## Computed density and mean nearest-neighbour distance in crystals of space group R-3

Using UPET with PET-OMat-S, I calculated the density and mean nearest-neighbour distance of 10 crystals of space group R-3, as listed below. The mean atomic mass was derived from the formula rather than from the runs.

| crystal | density (g/cm³) | mean nearest-neighbour distance (Å) | mean atomic mass (u) |
|---|---|---|---|
| HfNiO3 | 8.23 | 2.042 | 57.04 |
| Rh3Te8 | 7.98 | 2.685 | 120.87 |
| ZnPtF6 | 5.87 | 1.982 | 46.81 |
| MnSnO3 | 5.84 | 2.091 | 44.33 |
| TlMo6S8 | 5.83 | 2.441 | 69.10 |
| MnPtF6 | 5.24 | 1.992 | 45.50 |
| Ba2ScTaS6 | 4.73 | 2.606 | 69.29 |
| BaZrB2O6 | 4.23 | 1.599 | 34.62 |
| CdFe2Sb2P6O24 | 3.74 | 1.615 | 29.64 |
| KSbP2O8 | 3.26 | 1.703 | 29.23 |

In terms of mean nearest-neighbour distance, Rh3Te8 was at the top with 2.685 Å and BaZrB2O6 at the bottom with 1.599 Å. There was a general tendency for a higher mean atomic mass to go with a larger mean nearest-neighbour distance. ZnPtF6 and MnSnO3 did not fit this. The mean atomic mass of ZnPtF6 was higher (46.81 u against 44.33 u), but its mean nearest-neighbour distance was smaller, 1.982 Å against 2.091 Å. Another exception was BaZrB2O6. Its mean atomic mass of 34.62 u was higher than the 29.23 u of KSbP2O8, but its mean nearest-neighbour distance, 1.599 Å, was smaller than the 1.703 Å of KSbP2O8.